## Band gaps of crystals that contain oxygen

The following 15 crystals that contain oxygen are listed with their band gaps, as calculated in VASP with r2SCAN+rVV10. Structures: relaxed with PBEsol prior to these calculations. Mean atomic mass: from the formula, not from the calculations. Synthesizability is not addressed here. Some of the crystals are known only on paper.

```
crystal     structure  band gap (eV)  mean atomic mass (u)
SiO2            Fd-3m          5.834                 20.03
BaSr2Hf3O9     P4/mmm          4.267                 66.14
ZrHf2TiO8        Amm2          3.162                 52.01
SnO2               P1          2.855                 50.24
Ba2ZrTiO6        P4mm          2.842                 50.97
SnO2           P3_121          2.233                 50.24
Ba2ZrTiO6      P4/mmm          2.222                 50.97
Ca3GeO           Imma          0.331                 41.77
Sr2NbRuO6      P4/mmm          0.000                 46.52
Sr2TiNbO6      P4/mmm          0.000                 41.20
HfTi2VO8         Cmmm          0.000                 37.76
Ba2YCu3O7        Pmmm          0.000                 51.25
BaSr2Nb3O9     P4/mmm          0.000                 49.02
Si2SnCO8         Pmmm          0.000                 26.24
Ba2NbRuO6      P4/mmm          0.000                 56.46
```

Mean atomic mass and band gap show no clear relation in this table.